**Computed change in volume per atom and substitution energy, arsenic-doped crystals**

Here we list 8 arsenic-doped crystals together with their change in volume per atom and substitution energy. The values are results of PET-OMAD-S calculations that we run in UPET 0.3.1.

```json
[
  {"crystal": "AlSb", "crystal structure": "zinc blende", "defect": "As-doped, cell of 32 atoms", "change in volume (%)": -1.6, "substitution energy (eV)": -0.49},
  {"crystal": "Si7Ge", "crystal structure": "Pm", "defect": "As-doped, cell of 32 atoms", "change in volume (%)": -0.1, "substitution energy (eV)": 0.24},
  {"crystal": "PtTe2", "crystal structure": "CdI2 type", "defect": "As-doped, cell of 27 atoms", "change in volume (%)": -1.4, "substitution energy (eV)": 0.31},
  {"crystal": "Si4Ge", "crystal structure": "R-3m", "defect": "As-doped, cell of 30 atoms", "change in volume (%)": 0.1, "substitution energy (eV)": 0.41},
  {"crystal": "TaSiC2", "crystal structure": "R3m", "defect": "As-doped, cell of 28 atoms", "change in volume (%)": 3.9, "substitution energy (eV)": 0.54},
  {"crystal": "Ge3C5", "crystal structure": "P-43m", "defect": "As-doped, cell of 64 atoms", "change in volume (%)": 0.0, "substitution energy (eV)": 0.80},
  {"crystal": "NiMoP", "crystal structure": "P-62m", "defect": "As-doped, cell of 27 atoms", "change in volume (%)": 1.1, "substitution energy (eV)": 1.29},
  {"crystal": "NbN", "crystal structure": "WC type", "defect": "As-doped, cell of 36 atoms", "change in volume (%)": 0.5, "substitution energy (eV)": 4.47}
]
```

For substitution energy, the values run between −0.49 eV for As-doped AlSb and 4.47 eV for As-doped NbN. Crystals with a higher substitution energy mostly have a larger change in volume per atom as well. One departure is seen for As-doped NbN, whose substitution energy of 4.47 eV is higher than the 0.54 eV of As-doped TaSiC2, while its change in volume per atom of 0.5 % is smaller than the 3.9 % of As-doped TaSiC2.

Defect energies on this page are for neutral defects, with atoms exchanged with the pure elements.